The following table gives c-axis product of resistivity and mean free path, density and basal-plane Drude plasma energy for 13 crystals that contain molybdenum. These are calculated values, obtained with VASP 6.6.1 at the PBEsol level.

```
crystal   structure  c-axis product of resistivity and mean free path (×10⁻¹⁶ Ω m²)  density (g/cm³)  basal-plane Drude plasma energy (eV)
Al5Mo           R32                                                            17.2              4.2                                 3.921
Ti3MoSi2      P-3m1                                                            10.5              5.7                                 3.075
Mo2Si3Ge       P4mm                                                            43.8              7.1                                 2.131
NbMoSiC        P3m1                                                            11.3              7.3                                 3.592
ZrNbMoC2        R3m                                                            19.3              7.8                                 3.926
TiMo2CN2      P-3m1                                                            13.8              7.9                                 6.632
MoGe2        I4/mmm                                                            22.1              9.0                                 2.199
Nb2Mo         P-3m1                                                             5.7              9.4                                 8.222
WMoB           P3m1                                                             7.6             12.7                                 4.935
NbPtMo2      P4/mmm                                                             5.0             12.7                                 7.338
WMoN2         P-6m2                                                             4.7             12.7                                 7.387
Ta2Mo2CN      I-4m2                                                            11.5             12.8                                 4.265
TaMo         P4/mmm                                                            10.8             14.0                                 7.351
```

The basal-plane Drude plasma energy ranges from 2.131 eV for Mo2Si3Ge to 8.222 eV for Nb2Mo. Broadly, basal-plane Drude plasma energy and c-axis product of resistivity and mean free path move in opposite directions: where the basal-plane Drude plasma energy is higher, the c-axis product of resistivity and mean free path is usually smaller.

This does not hold for every pair. TiMo2CN2 has the higher basal-plane Drude plasma energy (6.632 eV against 3.075 eV for Ti3MoSi2), yet its c-axis product of resistivity and mean free path is larger: 13.8 ×10⁻¹⁶ Ω m² against 10.5 ×10⁻¹⁶ Ω m². Another departure from the trend is seen with ZrNbMoC2 and NbMoSiC. The basal-plane Drude plasma energy of ZrNbMoC2 is higher than that of NbMoSiC (3.926 eV against 3.592 eV), but the c-axis product of resistivity and mean free path of ZrNbMoC2 is larger, at 19.3 ×10⁻¹⁶ Ω m² compared with 11.3 ×10⁻¹⁶ Ω m². Averaged over the 3 crystals that contain silicon, the basal-plane Drude plasma energy is 2.933 eV. For the others the mean is 5.618 eV.